### Computed work function and density of states near the Fermi level for films that contain ruthenium

This table lists the work function and density of states near the Fermi level of 11 films that contain ruthenium, calculated with WC in GPAW. These calculations start from structures that were relaxed with PBEsol beforehand.

| crystal | crystal structure | film | work function (eV) | DOS within 0.2 eV of the Fermi level (states/eV per atom) |
|---|---|---|---|---|
| CoRuMoB4(001) | – | 12 Å, Ru at the surface | 5.12 | 0.341 |
| Ga2RhRu(110) | Heusler | 10.6 Å | 4.81 | 0.482 |
| Al2NiRu(110) | P4/mmm | 10.5 Å | 4.87 | 0.556 |
| TiTaRu2(110) | – | 9 Å, Ta at the surface | 4.76 | 0.576 |
| TiAlRu2(110) | – | 9 Å, Al at the surface | 4.69 | 0.617 |
| TiRu(110) | – | 9 Å, Ti at the surface | 4.61 | 0.702 |
| TiFeRu2(110) | – | 9 Å, Fe at the surface | 4.73 | 0.804 |
| AlGaRu2(110) | P4/mmm | 8.4 Å | 4.74 | 0.977 |
| FeRu2Sn(110) | Heusler | 8.7 Å | 4.67 | 1.038 |
| Fe5Co3Ru2(110) | – | 10 Å, Ru at the surface | 5.11 | 1.056 |
| Fe3Ni5Ru2(110) | – | 9 Å, Ru at the surface | 4.97 | 1.353 |

CoRuMoB4(001) comes out on top for work function with 5.12 eV, while TiRu(110) sits at the bottom with 4.61 eV. Sorting by density of states near the Fermi level doesn't bring the work function into any clear order here. On average, the work function is 4.70 eV for the 4 crystals that contain titanium and 4.90 eV for the rest.